# Survey of crystals of space group P3m1 that contain carbon: lattice parameter a and formation energy

Calculations with r2SCAN+rVV10 in VASP give the lattice parameter a and formation energy of the 9 crystals of space group P3m1 that contain carbon listed below. Mean atomic masses are given by the formula of each crystal and are not results of the calculations.

```
crystal      a (Å)  mean atomic mass (u)  formation energy (eV/atom)
TiNbCN       3.020                  41.7                     -1.2297
Ta3Ge2Pb3C4  3.476                 113.1                      0.6775
Si6GeC5      3.048                  25.1                     -0.1035
GeSn6C5      3.652                  70.4                      0.7140
Hf3Ge2Pb3C4  3.606                 112.5                      0.4539
SiPb3C2      3.328                 112.3                      0.5738
TiSiC2       3.234                  25.0                     -0.2429
SiSnC        3.647                  52.9                      0.4478
TiPbC2       3.556                  69.8                      0.5624
```

The lattice parameter a ranges from 3.020 Å for TiNbCN to 3.652 Å for GeSn6C5. In general, the lattice parameter a is larger where the formation energy is higher, though not in every case. Ta3Ge2Pb3C4 and SiSnC go against the tendency. With 0.6775 eV/atom against 0.4478 eV/atom, the formation energy of Ta3Ge2Pb3C4 is higher, while its lattice parameter a, 3.476 Å, is smaller than that of SiSnC, 3.647 Å.